Calculations with r2SCAN in VASP provide the density and maximum atomic spin moment of 15 crystals of space group Pm-3m, which are set out in the table below.

| crystal | density (g/cm³) | max. spin moment of an atom (μB) |
|---|---|---|
| Sc3MnS4 | 3.742 | 4.2 |
| Mg3NiO4 | 4.443 | 1.5 |
| PrB6 | 4.811 | 2.1 |
| CeB6 | 4.876 | 0.9 |
| EuB6 | 5.033 | 6.4 |
| MgFe3O4 | 5.502 | 3.7 |
| Ti3VN4 | 5.518 | 1.6 |
| Zr3VN4 | 6.816 | 2.2 |
| Mn3PdN | 7.400 | 3.7 |
| Ni4N | 8.180 | 0.8 |
| Fe3PdN | 8.355 | 2.9 |
| Gd3InN | 8.604 | 6.9 |
| CdCo3N | 8.985 | 1.3 |
| Mn4Co8PbSb3 | 9.742 | 3.6 |
| Mn4Co8Pb3Sb | 10.773 | 3.7 |

No clear relation between the maximum atomic spin moment and the density emerges from these results. Of all the crystals listed, Gd3InN shows the largest maximum atomic spin moment (6.9 μB), while the smallest maximum atomic spin moment belongs to Ni4N (0.8 μB).